## Table of minimum direct gap and density, crystals of space group C2/m

Set: 17 crystals of space group C2/m. Quantities: minimum direct gap and density. Source: r2SCAN+rVV10 calculations in VASP.

| crystal | minimum direct gap (eV) | density (g/cm³) |
|---|---|---|
| HfPtSe4 | 0.65 | 7.999 |
| Pb2OF2 | 3.15 | 7.991 |
| PtSnSe2S2 | 1.17 | 6.341 |
| PdGeO3 | 1.11 | 6.262 |
| InSe | 1.59 | 6.009 |
| Zr2HfSnSe8 | 0.88 | 5.927 |
| GeSnO3 | 1.18 | 5.890 |
| InBN2 | 0.44 | 5.833 |
| CoBiS3 | 0.62 | 5.529 |
| As2Se3 | 0.83 | 5.326 |
| SnSeS | 1.39 | 5.135 |
| SiGe3 | 0.27 | 4.647 |
| GaBN2 | 2.77 | 4.042 |
| ZrSnS4 | 0.87 | 4.042 |
| FePS3 | 0.99 | 3.146 |
| AlB2N3 | 3.42 | 2.439 |
| B2PN | 1.47 | 2.237 |

The density gives no useful guide to the minimum direct gap for these crystals. Among the 4 crystals that contain boron, the mean minimum direct gap is 2.02 eV. Among the others it is 1.13 eV. Of all entries, AlB2N3 shows the largest minimum direct gap, 3.42 eV. At the other end is SiGe3, with 0.27 eV. HfPtSe4 and Pb2OF2 have nearly the same density, 7.999 g/cm³ and 7.991 g/cm³. Their minimum direct gap differs clearly: 0.65 eV against 3.15 eV.